**Substitution energy, change in volume per atom and distance to the site's neighbours for a set of molybdenum-doped crystals**

The table below gives the substitution energy, change in volume per atom and distance to the site's neighbours of 10 molybdenum-doped crystals. All values were calculated with r2SCAN in the unnamed code.

```json
[
  {"crystal": "InSb", "crystal structure": "zinc blende", "defect": "Mo-doped, cell of 32 atoms", "substitution energy (eV)": 3.05, "change in volume (%)": -0.97, "mean distance to neighbours (Å)": 2.657},
  {"crystal": "Au", "crystal structure": "fcc", "defect": "Mo-doped, cell of 27 atoms", "substitution energy (eV)": 1.35, "change in volume (%)": 0.18, "mean distance to neighbours (Å)": 2.902},
  {"crystal": "NbN", "crystal structure": "WC type", "defect": "Mo-doped, cell of 36 atoms", "substitution energy (eV)": 1.43, "change in volume (%)": -0.46, "mean distance to neighbours (Å)": 2.209},
  {"crystal": "ZrHfN2", "crystal structure": "P-6m2", "defect": "Mo-doped, cell of 36 atoms", "substitution energy (eV)": 3.15, "change in volume (%)": -1.04, "mean distance to neighbours (Å)": 2.246},
  {"crystal": "IrRu", "crystal structure": "Cm", "defect": "Mo-doped, cell of 30 atoms", "substitution energy (eV)": -1.04, "change in volume (%)": 0.37, "mean distance to neighbours (Å)": 2.704},
  {"crystal": "TiO2", "crystal structure": "rutile", "defect": "Mo-doped, cell of 48 atoms", "substitution energy (eV)": 4.11, "change in volume (%)": 0.71, "mean distance to neighbours (Å)": 2.003},
  {"crystal": "FeCo", "crystal structure": "CsCl type", "defect": "Mo-doped, cell of 32 atoms", "substitution energy (eV)": 1.37, "change in volume (%)": 1.18, "mean distance to neighbours (Å)": 2.505},
  {"crystal": "WSi2", "crystal structure": "I4/mmm", "defect": "Mo-doped, cell of 27 atoms", "substitution energy (eV)": 3.63, "change in volume (%)": 2.04, "mean distance to neighbours (Å)": 2.657},
  {"crystal": "Si", "crystal structure": "diamond", "defect": "Mo-doped, cell of 54 atoms", "substitution energy (eV)": 2.86, "change in volume (%)": 0.59, "mean distance to neighbours (Å)": 2.447},
  {"crystal": "Ir", "crystal structure": "fcc", "defect": "Mo-doped, cell of 27 atoms", "substitution energy (eV)": -1.59, "change in volume (%)": 0.20, "mean distance to neighbours (Å)": 2.691}
]
```

There is a tendency for the distance to the site's neighbours to be smaller when the substitution energy is higher. The tendency does not hold for Mo-doped WSi2 and Mo-doped NbN. With 3.63 eV against 1.43 eV, Mo-doped WSi2 has the higher substitution energy, but with 2.657 Å against 2.209 Å, its distance to the site's neighbours is larger.

The defects are neutral, and their energies are for atoms exchanged with the pure elements.